Point defects in crystals that contain selenium: gap between filled and empty levels, maximum shift of a host atom and outward shift of the neighbours

Below are the gap between filled and empty levels, maximum shift of a host atom and outward shift of the neighbours of 10 point defects in crystals that contain selenium. The calculations used GFN1-xTB as implemented in tblite 0.8.0.

| crystal | crystal structure | defect | gap between filled and empty levels (eV) | max. shift of a host atom (Å) | mean outward shift of neighbours (Å) |
|---|---|---|---|---|---|
| WSe2 | P6_3/mmc | Se vacancy, −3% biaxial strain in the (0001) plane, cell of 23 atoms | 0.28 | 0.099 | -0.07 |
| W2SeS3 | P3m1 | Se-on-W antisite (next to 6 S), cell of 24 atoms | 0.28 | 0.093 | 0.01 |
| WMoSe4 | P-6m2 | Se vacancy (next to 3 W), cell of 23 atoms | 0.18 | 0.109 | -0.08 |
| W3MoSe5S3 | P3m1 | Se vacancy (site 5 of 5), cell of 35 atoms | 0.42 | 0.169 | -0.13 |
| WMoSe2S2 | P-6m2 | S vacancy, −1.5% biaxial strain in the (0001) plane, cell of 23 atoms | 0.29 | 0.077 | -0.05 |
| W4SeS7 | Pm | Se-on-S antisite (site 5 of 7), cell of 24 atoms | 1.68 | 0.019 | 0.01 |
| WMoSeS3 | P3m1 | Mo-on-W antisite, cell of 24 atoms | 1.39 | 0.027 | 0.03 |
| W4Se5S3 | P3m1 | W vacancy (site 2 of 4), cell of 35 atoms | 0.00 | 0.105 | -0.02 |
| WSeS | – | S-on-Se antisite, sheet, cell of 36 atoms | 2.09 | 0.038 | 0.00 |
| W2Mo2SeS7 | Cm | S vacancy (site 4 of 7), cell of 23 atoms | 0.09 | 0.079 | -0.06 |

Crystals with a larger outward shift of the neighbours mostly have a smaller maximum shift of a host atom. The Se-on-W antisite in W2SeS3 and the S vacancy in WMoSe2S2 go against this tendency. The Se-on-W antisite in W2SeS3 has the larger outward shift of the neighbours (0.01 Å against -0.05 Å), yet its maximum shift of a host atom is larger: 0.093 Å against 0.077 Å. Of all entries, the Se vacancy in W3MoSe5S3 has the largest maximum shift of a host atom (0.169 Å) and the Se-on-S antisite in W4SeS7 the smallest maximum shift of a host atom (0.019 Å).